## Calculated volume per atom and density for elemental crystals

Using PBE0 in VASP, we calculated the volume per atom and density of 12 elemental crystals, which the table below summarizes.

| crystal | structure | volume per atom (Å³) | density (g/cm³) |
|---|---|---|---|
| B | P4/mmm | 8.61 | 2.1 |
| Sn | bcc | 28.16 | 7.0 |
| Sb | Pm-3m | 27.80 | 7.3 |
| Sb | P-1 | 26.11 | 7.7 |
| Sb | I4/mmm | 26.11 | 7.7 |
| Cu | I4/mmm | 12.09 | 8.7 |
| Pb | fcc | 30.58 | 11.3 |
| Pd | bcc | 14.91 | 11.9 |
| Hf | hcp | 22.16 | 13.4 |
| Ta | bcc | 18.28 | 16.4 |
| Pt | bcc | 15.35 | 21.1 |
| Pt | fcc | 14.97 | 21.6 |

In this table, the density and the volume per atom vary largely independently of each other. Mean atomic mass in u, divided by volume per atom in Å³ and multiplied by 1.6605, gives the density in g/cm³. Values of the density lie between 2.1 g/cm³, for B, and 21.6 g/cm³, for Pt (fcc).